## Crystals that contain bismuth: band gaps

The band gaps given here for 7 crystals that contain bismuth were obtained by calculation, using HSE06@PBE as implemented in GPAW 26.7.0. The geometries were not relaxed with the method used for the values here, but with PBE. The mean atomic mass needs no calculation. It is given by the formula of each crystal.

```json
[
  {"crystal": "Sr3BiP (P-6m2)", "mean atomic mass (u)": 100.6, "band gap (eV)": 0.54},
  {"crystal": "K2AuBi (Cmcm)", "mean atomic mass (u)": 121.0, "band gap (eV)": 1.40},
  {"crystal": "Bi2Sb2PClO4 (Cm)", "mean atomic mass (u)": 79.2, "band gap (eV)": 1.65},
  {"crystal": "YBiO4 (I4_1/amd)", "mean atomic mass (u)": 60.3, "band gap (eV)": 2.34},
  {"crystal": "KBiO2 (C2/c)", "mean atomic mass (u)": 70.0, "band gap (eV)": 2.89},
  {"crystal": "La2AlBiO6 (P-6m2)", "mean atomic mass (u)": 61.0, "band gap (eV)": 3.21},
  {"crystal": "KZr2BiO6 (P4/mmm)", "mean atomic mass (u)": 52.7, "band gap (eV)": 3.42}
]
```

The band gap ranges from 0.54 eV for Sr3BiP to 3.42 eV for KZr2BiO6. Looking at the band gap and the mean atomic mass side by side, one tends to fall as the other rises. Not every pair follows the trend. K2AuBi, whose band gap is larger than that of Sr3BiP (1.40 eV versus 0.54 eV), has a mean atomic mass of 121.0 u, which is higher than the 100.6 u found for Sr3BiP.